Computed maximum atomic spin moment and gap between filled and empty levels for titanium vacancies

The following table gives calculated values of maximum atomic spin moment and gap between filled and empty levels for 8 titanium vacancies. The calculations were carried out in the unnamed code at the r2SCAN level. The structures used here were not relaxed in the present calculations but had previously been relaxed with PBE.

\begin{tabular}{lrrrr}
\hline
crystal & crystal structure & defect & max. spin moment of an atom (μB) & gap between filled and empty levels (eV) \\
\hline
Mg2TiO4 & spinel & Ti vacancy, cell of 27 atoms & 0.0 & 0.15 \\
BaTiO3 & Cmm2 & Ti vacancy, +2.4\% biaxial strain in the (110) plane, cell of 29 atoms & 0.5 & 0.02 \\
Ba2SrTi3O9 & P4mm & Ti vacancy (site 1 of 3), cell of 29 atoms & 0.5 & 0.00 \\
KLaTi2O6 & P4/mmm & Ti vacancy, cell of 39 atoms & 0.6 & 0.00 \\
TiO2 & C2/m & Ti vacancy (5-fold site), cell of 35 atoms & 0.4 & 0.26 \\
ZrTi3O8 & C222 & Ti vacancy (site 1 of 2), cell of 35 atoms & 0.6 & 0.83 \\
ZrHfTi2O8 & I-4 & Ti vacancy (site 2 of 2), cell of 23 atoms & 0.7 & 0.78 \\
La4Ti5Te3O24 & P1 & Ti vacancy (site 1 of 5), cell of 35 atoms & 0.7 & 0.03 \\
\hline
\end{tabular}

The values of gap between filled and empty levels give no useful indication of the maximum atomic spin moment within this set of crystals.